**Crystals that contain manganese: calculated density and degree of spin polarisation near the Fermi level**

Consider the 9 crystals that contain manganese in the table below, whose density and degree of spin polarisation near the Fermi level have been obtained from PBE calculations run in Quantum ESPRESSO 7.5.

| crystal | structure | density (g/cm³) | degree of spin polarisation (%) |
|---|---|---|---|
| MnTe | NiAs type | 6.4 | 5.08 |
| MnZn3 | P-6m2 | 7.5 | 12.85 |
| MnIr3N | Pm-3m | 15.8 | 6.47 |
| Mn3AlC | Pm-3m | 6.2 | 41.07 |
| MnFeCo3Pd3 | P4mm | 9.5 | 64.04 |
| Mn2CdSb | P-6m2 | 6.8 | 40.83 |
| Mn3Co2O5 | R-3m | 5.9 | 26.58 |
| MnCoNi6 | P4/mmm | 8.7 | 65.81 |
| Mn3Co2Ni | P-3m1 | 7.9 | 84.52 |

In this set of crystals, knowing the density tells us little about the degree of spin polarisation near the Fermi level. The density ranges from 5.9 g/cm³ for Mn3Co2O5 up to 15.8 g/cm³ for MnIr3N.